## Density of states near the Fermi level and work function in films with (100) faces

The table lists the calculated density of states near the Fermi level and work function of 6 films with (100) faces, obtained with SCAN+rVV10 in VASP. All structures are those obtained by prior relaxation with r2SCAN.

| crystal | crystal structure | film | DOS within 0.2 eV of the Fermi level (states/eV per atom) | work function (eV) |
|---|---|---|---|---|
| WP2(100) | C2/m | 11.1 Å | 0.40 | 4.826 |
| In3SbTe2(100) | Immm | 8.6 Å | 0.26 | 4.584 |
| Cd2TeSe(100) | P4/nmm | 6.2 Å | 0.31 | 5.000 |
| Ba2IrO4(100) | I4/mmm | 6.0 Å | 0.80 | 3.284 |
| YPd2Ge2(100) | I4/mmm | 8.4 Å | 0.54 | 4.441 |
| CaNiGe(100) | P4/nmm | 10.3 Å | 0.77 | 3.366 |

Crystals with a larger work function generally have a lower density of states near the Fermi level. The tendency does not hold for WP2(100) and In3SbTe2(100): the work function of WP2(100) is larger (4.826 eV against 4.584 eV), while its density of states near the Fermi level is higher (0.40 states/eV per atom against 0.26 states/eV per atom).